## Computed heat capacity at 300 K and lattice parameter a for crystals with the Heusler structure that contain tin

For 7 crystals with the Heusler structure that contain tin we calculated the heat capacity at 300 K and lattice parameter a with PBEsol, using Quantum ESPRESSO 7.5. The results are collected in the table below.

| crystal | isobaric heat capacity at 300 K (J/(K·mol of atoms)) | a (Å) |
|---|---|---|
| MgNi2Sn | 24.4 | 6.09 |
| YAg2Sn | 25.5 | 6.89 |
| YPd2Sn | 25.9 | 6.69 |
| CuRh2Sn | 24.4 | 6.13 |
| ScPd2Sn | 25.2 | 6.49 |
| YAu2Sn | 25.5 | 6.92 |
| LiPd2Sn | 23.9 | 6.25 |

Values of the heat capacity at 300 K range from 23.9 J/(K·mol of atoms) for LiPd2Sn to 25.9 J/(K·mol of atoms) for YPd2Sn. Broadly speaking, the lattice parameter a follows the heat capacity at 300 K: where one is higher, the other is usually larger.

The comparison of MgNi2Sn with LiPd2Sn runs counter to this trend. Although MgNi2Sn has the higher heat capacity at 300 K of the two (24.4 J/(K·mol of atoms) against 23.9 J/(K·mol of atoms)), its lattice parameter a is smaller (6.09 Å against 6.25 Å). Crystals that contain yttrium, of which there are 3, show a mean heat capacity at 300 K of 25.6 J/(K·mol of atoms), against 24.5 J/(K·mol of atoms) for the rest of the table.